Calculated band gap, ionisation energy and electron affinity for 8 films with (110) faces are given in the table. The calculations used RPBE as implemented in SIESTA.

\begin{tabular}{lrrrrr}
\hline
crystal & crystal structure & film & band gap (eV) & ionisation energy (eV) & electron affinity (eV) \\
\hline
LuN(110) & rock salt & 10.1 Å & 0.49 & 2.510 & 2.0 \\
KNaAu2(110) & P4/mmm & 5.3 Å & 0.22 & 2.782 & 2.6 \\
AlN(110) & zinc blende & 4.7 Å & 1.69 & 5.116 & 3.4 \\
ZrSiO4(110) & I4\_1/amd & 7.0 Å & 3.95 & 7.490 & 3.5 \\
Sn4PbTe5(110) & I4/mmm & 9.7 Å & 0.56 & 4.237 & 3.7 \\
BSb(110) & zinc blende & 3.7 Å & 0.91 & 4.711 & 3.8 \\
TiO2(110) & – & 8 Å, O at the surface & 2.55 & 6.517 & 4.0 \\
SiGeO4(110) & I4\_1md & 6.5 Å & 2.47 & 8.227 & 5.8 \\
\hline
\end{tabular}

- LuN(110) shows the lowest ionisation energy (2.510 eV), and SiGeO4(110) the highest (8.227 eV).
- There is a general tendency for the band gap to be larger in crystals whose ionisation energy is higher, with some departures.
- Compare KNaAu2(110) with LuN(110). The ionisation energy is 2.782 eV for KNaAu2(110) and 2.510 eV for LuN(110), so it is higher for KNaAu2(110), yet the band gap of KNaAu2(110), 0.22 eV, is smaller than the 0.49 eV of LuN(110).
- Averaged over the 3 crystals that contain oxygen, the ionisation energy is 7.411 eV. For the rest of the table the mean is 3.871 eV.